The data set covers 13 crystals of the WC type. For each of them the table gives the volume per atom, density and lattice parameter c, calculated with r2SCAN+rVV10 in VASP.

| crystal | volume per atom (Å³) | density (g/cm³) | c (Å) |
|---|---|---|---|
| TiS | 14.8 | 4.50 | 3.21 |
| TiO | 9.6 | 5.53 | 2.82 |
| TiSe | 17.0 | 6.19 | 3.38 |
| TiNb | 17.7 | 6.59 | 4.85 |
| ZrSe | 20.0 | 7.07 | 3.62 |
| MoP | 14.3 | 7.34 | 3.18 |
| InN | 13.0 | 8.21 | 2.92 |
| FeNi | 11.0 | 8.63 | 4.11 |
| LuZr | 25.5 | 8.67 | 5.23 |
| InAg | 20.2 | 9.15 | 4.62 |
| CoPd | 13.0 | 10.57 | 4.22 |
| WN | 10.1 | 16.22 | 2.89 |
| IrRu | 13.8 | 17.61 | 4.32 |

On the whole, a larger lattice parameter c goes with a larger volume per atom in this table. Against this tendency, the volume per atom of FeNi (11.0 Å³) is smaller than that of MoP (14.3 Å³), although FeNi has a larger lattice parameter c (4.11 Å against 3.18 Å). CoPd is a further exception when compared with TiS. Its lattice parameter c of 4.22 Å is larger than the 3.21 Å of TiS, and still its volume per atom of 13.0 Å³ is smaller than the 14.8 Å³ of TiS. Of all the crystals here, LuZr has the largest lattice parameter c (5.23 Å) and TiO the smallest lattice parameter c (2.82 Å).